This table gives maximum atomic spin moment and gap between filled and empty levels for 15 point defects in crystals that contain zirconium. Calculations done in the unnamed code at the r2SCAN level. Structures were relaxed beforehand with a different method, PBE.

| crystal | crystal structure | defect | max. spin moment of an atom (μB) | gap between filled and empty levels (eV) |
|---|---|---|---|---|
| Zr3HfO8 | Pmm2 | Nb-doped, cell of 48 atoms | 0.46 | 0.70 |
| ZrTiN2O | Cc | N vacancy (site 1 of 2), cell of 29 atoms | 0.30 | 0.06 |
| Zr4HfO10 | I4/m | V-doped, cell of 60 atoms | 0.95 | 0.75 |
| ZrTi3O8 | C222 | O vacancy (site 2 of 3), cell of 35 atoms | 0.22 | 0.00 |
| Zr2HfTiO8 | Pm | Zr vacancy (site 1 of 2), cell of 23 atoms | 0.93 | 0.00 |
| ZrHfTi2O8 | Pmm2 | P-doped, cell of 24 atoms | 0.47 | 1.19 |
| Zr4Pd3PtSi4 | Pm | V-doped, cell of 24 atoms | 1.59 | 0.00 |
| ZrZnF6 | Fm-3m | Zr vacancy, cell of 31 atoms | 0.41 | 0.00 |
| ZrO2 | P2_1/c | 25% Ta | 0.25 | 0.00 |
| ZrHfSiGeO8 | I-4 | Nb-doped, cell of 48 atoms | 0.58 | 1.62 |
| ZrHf3O8 | Amm2 | Hf vacancy (site 2 of 2), cell of 23 atoms | 0.73 | 0.77 |
| ZrHfSi2O8 | I-4 | N-doped, cell of 24 atoms | 0.54 | 1.78 |
| ZrRuO4 | Cmmm | Nb-doped, cell of 24 atoms | 1.16 | 0.00 |
| ZrTiPb2O6 | Pmm2 | Zr-on-Pb antisite, cell of 30 atoms | 0.38 | 0.00 |
| ZrHfGe2O8 | I-4 | Bi-doped, cell of 24 atoms | 0.16 | 0.18 |

Checked gap between filled and empty levels against maximum atomic spin moment. No clear relation in this set. Maximum atomic spin moment runs from 0.16 μB for Bi-doped ZrHfGe2O8 up to 1.59 μB for V-doped Zr4Pd3PtSi4.